Here are 9 crystals that contain cadmium with their band gap and formation energy. Every value comes from an r2SCAN calculation in GPAW.

| crystal | structure | band gap (eV) | formation energy (eV/atom) |
|---|---|---|---|
| Cd6Sb3As | R-3m | 0.000 | 0.0474 |
| Mg3CdGe2 | Pn-3m | 0.000 | −0.2375 |
| CdH2 | fluorite | 0.000 | 0.5293 |
| Cd3Pb3Se4S2 | P4mm | 0.000 | −0.6294 |
| Cd3HgAs8 | C222 | 0.253 | −0.1088 |
| HgCdTe2 | P3m1 | 0.280 | −0.3886 |
| ZnCd2HgSe4 | P3m1 | 0.587 | −0.6354 |
| In2CdTe4 | Ama2 | 0.732 | −0.4940 |
| Cd3SeS2 | Cm | 1.323 | −0.7947 |

CdH2 has the highest formation energy in the table, 0.5293 eV/atom, while Cd3SeS2 has the lowest, −0.7947 eV/atom. Crystals with a larger band gap tend to have a lower formation energy, though not in every case.

Compare Cd3HgAs8 and Cd3Pb3Se4S2. The band gap of Cd3HgAs8 is larger (0.253 eV against 0.000 eV), but its formation energy is higher (−0.1088 eV/atom against −0.6294 eV/atom). Averaged over the 3 crystals that contain selenium, the formation energy is −0.6865 eV/atom, against −0.1087 eV/atom for the rest.